The band gaps in this table were calculated for 13 crystals that contain oxygen with revTPSS. The calculations were run in VASP 6.6.1. Structural relaxation had been done earlier, with PBE. The mean atomic mass follows from the formula, so it is not a calculated result.

```
crystal            structure  mean atomic mass (u)  band gap (eV)
TiSnPb2O6             P4/mmm                 67.70          2.251
ZrTiPb2O6               Amm2                 64.95          2.259
La6LuYO12                R-3                 64.47          3.904
CaCuTeO                 Cmcm                 61.81          0.000
TlFeO3                  R-3c                 61.64          0.000
BaZrO3      cubic perovskite                 55.31          3.188
Nb2O5                 I4/mmm                 37.97          1.114
Nb2O5                   Cmmm                 37.97          1.530
MgZn5O6                   R3                 37.27          1.055
FeO                rock salt                 35.92          0.000
Li2NbFe3O8              R-3m                 28.74          0.000
CaTiO3                I4/mcm                 27.19          2.387
Al2O3                   Fdd2                 20.39          4.398
```

For the crystals listed, the mean atomic mass and the band gap appear to be unrelated in any clear way. The 3 crystals that contain iron have a mean band gap of 0.000 eV, and the others one of 2.209 eV.